Calculated values of change in volume per atom and distance to the site's neighbours for phosphorus-doped crystals

The change in volume per atom and distance to the site's neighbours shown in the table for 12 phosphorus-doped crystals are not measured but computed, using PBE+D3(BJ) as implemented in VASP 6.6.1.

\begin{tabular}{lrrrr}
\hline
crystal & crystal structure & defect & change in volume (\%) & mean distance to neighbours (Å) \\
\hline
HfSnO4 & P-3m1 & P-doped, cell of 24 atoms & 7.43 & 2.5823 \\
TaS2 & R-3m & P-doped, cell of 24 atoms & -0.17 & 2.4628 \\
TiSn2SeS5 & P3m1 & P-doped, cell of 36 atoms & -0.36 & 2.5895 \\
WSeS & P-3m1 & P-doped, cell of 24 atoms & -0.61 & 2.4139 \\
W2SeS3 & P3m1 & P-doped, cell of 24 atoms & -0.77 & 2.4251 \\
GaInSeS & P-6m2 & P-doped, cell of 32 atoms & -0.92 & 2.3624 \\
WMoTeS3 & P3m1 & P-doped, +3\% biaxial strain in the (0001) plane, cell of 24 atoms & -1.26 & 2.4569 \\
ZrSnSe2S2 & Pm & P-doped, cell of 24 atoms & -1.58 & 2.6366 \\
Hf2SeS3 & P3m1 & P-doped, cell of 24 atoms & -1.61 & 2.5664 \\
ZrHfSe2S2 & P3m1 & P-doped, cell of 24 atoms & -2.10 & 2.5692 \\
SnSeS & P3m1 & P-doped, +0.75\% biaxial strain in the (0001) plane, cell of 27 atoms & -2.69 & 2.6013 \\
Se & P3\_121 & P-doped, cell of 27 atoms & -2.74 & 2.3218 \\
\hline
\end{tabular}

Comparing the distance to the site's neighbours with the change in volume per atom across the table, we find no consistent pattern connecting them.